This table lists the Poisson's ratios of 9 crystals that contain gallium, calculated with MACE-MPA-0+D3(BJ) in MACE. The mean atomic mass is determined by the formula and is therefore independent of the method used.

```
crystal            Poisson's ratio  mean atomic mass (u)
GaInSb2 (R3m)               0.3143                   107
Ga2In6Te3Se5 (Pm)           0.2804                   100
AlGa4Sb5 (I-4m2)            0.2998                    91
Ga6Se5S (Cm)                0.2571                    70
GaIn3S4 (P3m1)              0.2280                    68
GaP (wurtzite)              0.2941                    50
YGaIn2O6 (R3)               0.3262                    48
ScGa5N6 (R3)                0.2779                    40
MnGa2O4 (spinel)            0.3505                    37
```

The mean atomic mass does not follow the Poisson's ratio in any evident way within this set.